The table below lists the longitudinal speed of sound, minimum optical phonon frequency, shear modulus and maximum zone-centre phonon frequency without LO shift of 13 crystals that contain phosphorus, calculated with PBEsol in Quantum ESPRESSO 7.5.

| crystal | longitudinal speed of sound (km/s) | min. optical phonon at Γ (cm⁻¹) | shear modulus (GPa) | max. phonon at Γ, no LO shift (cm⁻¹) |
|---|---|---|---|---|
| B4PN3 (Cm) | 13.723 | 289.54 | 255.7 | 1080 |
| B2AsP (P-4m2) | 9.079 | 245.54 | 143.9 | 756 |
| VP (NiAs type) | 8.012 | 271.36 | 114.5 | 426 |
| InB3P4 (P-43m) | 7.751 | 127.67 | 79.8 | 643 |
| InPt5P (P4/mmm) | 4.342 | 59.54 | 67.8 | 348 |
| PdP2 (C2/c) | 6.040 | 118.64 | 62.3 | 459 |
| AlGa2AsP2 (Cm) | 5.991 | 87.08 | 47.3 | 431 |
| Al4AsP3 (I-42m) | 7.217 | 120.19 | 44.3 | 428 |
| Al3AsP2 (Imm2) | 7.026 | 106.24 | 43.8 | 432 |
| Ga4SbAs2P (P-42m) | 4.865 | 65.70 | 40.8 | 325 |
| Al7As6P (R3m) | 6.033 | 40.65 | 40.5 | 437 |
| Al4SbAs2P (P-42m) | 5.776 | 80.18 | 37.5 | 389 |
| AlAgAs2P2 (C2) | 4.504 | 40.86 | 27.8 | 395 |

B4PN3 has the highest minimum optical phonon frequency, 289.54 cm⁻¹, and Al7As6P the lowest, 40.65 cm⁻¹. Compare the minimum optical phonon frequency and longitudinal speed of sound columns: a higher minimum optical phonon frequency tends to go with a higher longitudinal speed of sound. Not every pair follows this. For Ga4SbAs2P and Al7As6P the minimum optical phonon frequency is 65.70 cm⁻¹ and 40.65 cm⁻¹, and the longitudinal speed of sound is 4.865 km/s and 6.033 km/s, so Ga4SbAs2P has the higher minimum optical phonon frequency but the lower longitudinal speed of sound.